Point defects in crystals that contain titanium compared by substitution energy and distance to the site's neighbours

Here are 9 point defects in crystals that contain titanium, with their substitution energy and distance to the site's neighbours as calculated with PBEsol using VASP.

```
crystal    crystal structure                                                               defect  substitution energy (eV)  mean distance to neighbours (Å)
Ti2P                   P-62m                                           Se-doped, cell of 27 atoms                       0.9                             2.65
HfTiNi2O6                 R3                                           Cr-doped, cell of 40 atoms                      -2.2                             2.00
TiTaC                   Imma                                           Nb-doped, cell of 24 atoms                       0.3                             2.17
TiNbH4                  R-3m                                           Zr-doped, cell of 24 atoms                      -0.1                             2.03
TiSi                    Cmmm  Zr-doped, +1.2% biaxial strain in the (100) plane, cell of 32 atoms                       0.1                             2.81
HfTiO4                  C2/m                                           Ta-doped, cell of 36 atoms                       2.2                             1.98
TiSiC2                  P3m1                                           Ta-doped, cell of 36 atoms                       0.3                             2.02
TiS2                I4_1/amd                                           Sb-doped, cell of 24 atoms                       3.7                             2.55
ZrTiN2                  R-3m                                            V-doped, cell of 28 atoms                       1.6                             2.15
```

In this table, distance to the site's neighbours and substitution energy show no clear relation to each other. Zr-doped TiSi tops the list for distance to the site's neighbours with 2.81 Å, while Ta-doped HfTiO4 comes last with 1.98 Å.

Energies of the defects, all neutral, are given for atoms exchanged with the pure elements.